Point defects in crystals that contain hafnium, calculated change in volume per atom and distance to the site's neighbours

Calculated change in volume per atom and distance to the site's neighbours for 19 point defects in crystals that contain hafnium. Method PBE, program unnamed.

| crystal | crystal structure | defect | change in volume (%) | mean distance to neighbours (Å) |
|---|---|---|---|---|
| HfMoSi2C4 | P3m1 | Fe-doped, cell of 32 atoms | −1.84 | 1.86 |
| HfW2 | cubic Laves | V-doped, cell of 24 atoms | −0.74 | 2.66 |
| HfTi7Si8 | Pm | V-doped, cell of 32 atoms | −0.74 | 2.60 |
| HfSeS | R3m | Br-doped, cell of 24 atoms | −0.44 | 2.81 |
| Zr3HfO8 | Pmm2 | Nb-doped, cell of 48 atoms | −0.21 | 2.00 |
| ZrHfNbN3 | Imm2 | 20% Ta | −0.08 | 2.24 |
| Ba3HfTi2O9 | Pmm2 | Pb-doped, cell of 30 atoms | −0.06 | 2.95 |
| Zr2Hf2Si4Se3S | I4mm | As-doped, cell of 48 atoms | 0.18 | 2.72 |
| HfTiSi2Ge2 | F222 | 25% Sc | 0.20 | 2.81 |
| SrHfO3 | I4/mcm | Pb-doped, cell of 40 atoms | 0.24 | 2.81 |
| Zr7HfN8 | C2/m | 6.25% C | 0.51 | 2.28 |
| Ba2SrHf3O9 | Cmmm | F-doped, cell of 30 atoms | 0.54 | 2.26 |
| HfWCN | P3m1 | F-doped, cell of 36 atoms | 0.87 | 2.36 |
| Hf3CN2 | C2/c | F-doped, cell of 36 atoms | 1.10 | 2.47 |
| HfTi3O8 | Immm | 11.1% Nb | 1.21 | 2.00 |
| HfWO4 | Cmmm | 25% Sb, −1% biaxial strain in the (001) plane | 2.50 | 2.25 |
| Hf3TiC2N2 | P4mm | Se-doped, cell of 32 atoms | 3.96 | 2.52 |
| ZrHf3O8 | P1 | P-doped, cell of 24 atoms | 4.06 | 2.47 |
| HfO2 | P2_1/c | 25% Y | 4.79 | 2.29 |

Checked distance to the site's neighbours against change in volume per atom: no clear connection in these data. Similar distance to the site's neighbours, different change in volume per atom: Zr7HfN8 with 6.25% C (2.28 Å, 0.51 %) and HfO2 with 25% Y (2.29 Å, 4.79 %).